The table below lists the maximum zone-centre phonon frequency without LO shift, elastic constant C12 and effective electron mass of 10 crystals that contain gallium, which we calculate with PBE in CP2K.

| crystal | structure | max. phonon at Γ, no LO shift (cm⁻¹) | C12 (GPa) | electron mass (mₑ) |
|---|---|---|---|---|
| GaN | wurtzite | 655 | 111.40 | 0.15 |
| YGaN2 | R3m | 621 | 77.64 | 0.14 |
| TaGaC2 | R3m | 768 | 120.00 | 0.45 |
| VGaC2 | R3m | 785 | 127.68 | 0.57 |
| LiGaSe2 | I-42d | 336 | 22.68 | 0.24 |
| GaInHgTe4 | I-4 | 198 | 15.10 | 0.09 |
| GaB2PN2 | P3m1 | 968 | 163.85 | 0.33 |
| LiGaS2 | R3m | 430 | 50.89 | 0.37 |
| Ga2AsP | P3m1 | 336 | 41.51 | 0.06 |
| YZnGaO4 | R3m | 638 | 101.75 | 0.34 |

The elastic constant C12 is highest for GaB2PN2, at 163.85 GPa, and lowest for GaInHgTe4, at 15.10 GPa. In most cases, a crystal with a higher maximum zone-centre phonon frequency without LO shift also has a higher elastic constant C12. Splitting the table, we find a mean elastic constant C12 of 117.63 GPa for the 3 crystals that contain nitrogen and of 68.52 GPa for the rest.